**Crystals of three elements: volume per atom and density**

We calculated the volume per atom and density of 8 crystals of three elements. The method was r2SCAN, and the program was the unnamed code. The mean atomic mass is not a calculated result. It follows directly from the chemical formula.

| crystal | structure | mean atomic mass (u) | volume per atom (Å³) | density (g/cm³) |
|---|---|---|---|---|
| TlAgS2 | P-4m2 | 94 | 25.7 | 6.1 |
| Cd2TeO | P-4m2 | 92 | 23.9 | 6.4 |
| RbAgBr2 | P4/mmm | 88 | 32.4 | 4.5 |
| In3BAs4 | P-43m | 82 | 24.1 | 5.6 |
| GaBSb2 | P-4m2 | 81 | 23.1 | 5.8 |
| ZnTlCl3 | cubic perovskite | 75 | 23.6 | 5.3 |
| Ga4AsN3 | Pm | 49 | 13.8 | 6.0 |
| NaNbO3 | cubic perovskite | 33 | 12.3 | 4.4 |

Of all crystals listed, RbAgBr2 has the largest volume per atom (32.4 Å³). NaNbO3 has the smallest volume per atom (12.3 Å³). In this table, mean atomic mass and volume per atom mostly rise together. A few crystals may depart from this. An example against the trend is TlAgS2. Its mean atomic mass of 94 u exceeds the 88 u of RbAgBr2. Its volume per atom of 25.7 Å³ is nonetheless smaller than that of RbAgBr2, which is 32.4 Å³.